For 7 crystals of space group P3m1, the density of states near the Fermi level and Fermi velocity given here were computed with SCAN, using VASP. Atomic positions and cells were taken from a prior relaxation with r2SCAN. The mean atomic mass in the table is not a calculated result but follows directly from the chemical formula.

```json
[
  {"crystal": "TiMoN2", "DOS within 0.2 eV of the Fermi level (states/eV per atom)": 0.4, "mean Fermi velocity (×10⁵ m/s)": 2.50, "mean atomic mass (u)": 43},
  {"crystal": "TaNbCN", "DOS within 0.2 eV of the Fermi level (states/eV per atom)": 0.5, "mean Fermi velocity (×10⁵ m/s)": 3.95, "mean atomic mass (u)": 75},
  {"crystal": "HfMoCN", "DOS within 0.2 eV of the Fermi level (states/eV per atom)": 0.6, "mean Fermi velocity (×10⁵ m/s)": 3.53, "mean atomic mass (u)": 75},
  {"crystal": "InBSb2", "DOS within 0.2 eV of the Fermi level (states/eV per atom)": 0.2, "mean Fermi velocity (×10⁵ m/s)": 4.63, "mean atomic mass (u)": 92},
  {"crystal": "InAg2Au", "DOS within 0.2 eV of the Fermi level (states/eV per atom)": 0.2, "mean Fermi velocity (×10⁵ m/s)": 11.38, "mean atomic mass (u)": 132},
  {"crystal": "Ag2AuSn", "DOS within 0.2 eV of the Fermi level (states/eV per atom)": 0.3, "mean Fermi velocity (×10⁵ m/s)": 10.35, "mean atomic mass (u)": 133},
  {"crystal": "InAuSb2", "DOS within 0.2 eV of the Fermi level (states/eV per atom)": 0.5, "mean Fermi velocity (×10⁵ m/s)": 6.57, "mean atomic mass (u)": 139}
]
```

As a rule, though with exceptions, a crystal whose mean atomic mass is higher also has a higher Fermi velocity. Compare InAuSb2 with InAg2Au. The former has the higher mean atomic mass, 139 u against 132 u, but its Fermi velocity is lower, 6.57 ×10⁵ m/s against 11.38 ×10⁵ m/s. Separating out the 3 crystals that contain gold gives a mean Fermi velocity of 9.43 ×10⁵ m/s for that group and 3.65 ×10⁵ m/s for the remainder. Of the crystals in the table, InAg2Au has the highest Fermi velocity, at 11.38 ×10⁵ m/s, and TiMoN2 has the lowest, at 2.50 ×10⁵ m/s.